Computed density and band gap across crystals of space group Imm2

Calculations with PBE, carried out in ABINIT 10.8.3, give the density and band gap of the 12 crystals of space group Imm2 listed below.

| crystal | density (g/cm³) | band gap (eV) |
|---|---|---|
| AlGaInP3 | 3.72 | 1.3 |
| Si2Sn | 3.85 | 0.3 |
| In2S3 | 3.86 | 0.8 |
| In2TeS2 | 4.51 | 0.0 |
| Ga2InAsP2 | 4.58 | 0.4 |
| GaIn2AsP2 | 4.72 | 0.2 |
| AlGaInAs3 | 4.73 | 0.3 |
| SrAl2In2 | 4.74 | 0.0 |
| AlGaInSb3 | 4.96 | 0.0 |
| ZrHfTi2O8 | 5.81 | 2.4 |
| SiGeSn2O8 | 6.03 | 1.4 |
| TiTaN2 | 10.28 | 0.0 |

Among these crystals, the highest density belongs to TiTaN2 (10.28 g/cm³) and the lowest density to AlGaInP3 (3.72 g/cm³). No clear relation between density and band gap appears in this table. Taken on their own, the 8 crystals that contain indium give a mean density of 4.48 g/cm³, against 6.49 g/cm³ for the rest. The density increases steadily through AlGaInP3 3.72 g/cm³, AlGaInAs3 4.73 g/cm³, AlGaInSb3 4.96 g/cm³, where a single element descends its group.